14 crystals of two elements with their volume per atom and density, calculated with PBE in VASP.

\begin{tabular}{lrrr}
\hline
crystal & structure & volume per atom (Å³) & density (g/cm³) \\
\hline
CaB6 & Pm-3m & 10.195 & 2.4 \\
Mg5In & P-62m & 22.963 & 2.8 \\
Sc3Al & P6\_3/mmc & 21.740 & 3.1 \\
Zn2Al5 & C2/m & 16.205 & 3.9 \\
Al5Co2 & P6\_3/mmc & 13.819 & 4.3 \\
SnF2 & rutile & 19.804 & 4.4 \\
LaSi2 & I4\_1/amd & 21.741 & 5.0 \\
Ni2Si3 & P-3m1 & 12.881 & 5.2 \\
In6Se7 & P2\_1/m & 27.211 & 5.8 \\
CrN & I4/mmm & 8.851 & 6.2 \\
La2O3 & Pbcn & 17.387 & 6.2 \\
Sn5Sb & Cm & 28.648 & 6.9 \\
Fe2Ni & cubic Laves & 11.711 & 8.1 \\
Ta6O13 & C2/m & 13.751 & 8.2 \\
\hline
\end{tabular}

Here, knowing volume per atom says little about density. For conversion: mean atomic mass in u divided by volume per atom in Å³, multiplied by 1.6605, yields density in g/cm³. Averaged over the 3 crystals that contain aluminium, density is 3.8 g/cm³. The remaining crystals average 5.6 g/cm³.